14 crystals of three elements were calculated with r2SCAN in VASP 6.6.1. The table gives their density and formation energy. The column of mean atomic mass was taken from the formulas, not computed.

```
crystal           mean atomic mass (u)  density (g/cm³)  formation energy (eV/atom)
TiInN2 (P4/mmm)                   47.7             7.02                       -0.65
CoPt3Si4 (Cm)                     94.6            11.10                       -0.65
MgZnTe2 (P3m1)                    86.2             4.60                       -0.79
Al2CuAg (P-6m2)                   56.3             6.26                       -0.07
Pd5Pt3Mo4 (C2)                   125.1            13.87                       -0.22
Tl3GeF7 (P4/mbm)                  74.4             7.25                       -2.35
Ge2SnTe3 (Immm)                  107.8             6.29                       -0.07
Zr4GeSb7 (Pm)                    107.5             7.58                       -0.64
Hf2As2S (P-3m1)                  107.8             7.55                       -0.94
Co4NiSi10 (Immm)                  38.4             5.08                       -0.43
LiCu4S4 (P-3m1)                   43.3             4.53                       -0.50
CuWSe4 (P-1)                      93.9             7.19                       -0.15
Al2GaP3 (Imm2)                    36.1             2.94                       -0.67
TaNbW (Amm2)                     152.6            14.73                       -0.04
```

- The density is highest for TaNbW at 14.73 g/cm³ and lowest for Al2GaP3 at 2.94 g/cm³.
- The density and the mean atomic mass tend to increase together across the table.
- The trend breaks for TiInN2 and MgZnTe2. Although the density of TiInN2 is higher, at 7.02 g/cm³ against 4.60 g/cm³, its mean atomic mass of 47.7 u is lower than the 86.2 u of MgZnTe2.
- Density is mean atomic mass divided by volume per atom. For MgZnTe2 the atoms are heavier than for TiInN2, but the volume per atom is 31.2 Å³ against 11.3 Å³. The larger volume is why MgZnTe2 ends up less dense.
- A pair close in density is Al2CuAg and Ge2SnTe3 (6.26 g/cm³, 6.29 g/cm³). Their mean atomic masses are 56.3 u and 107.8 u.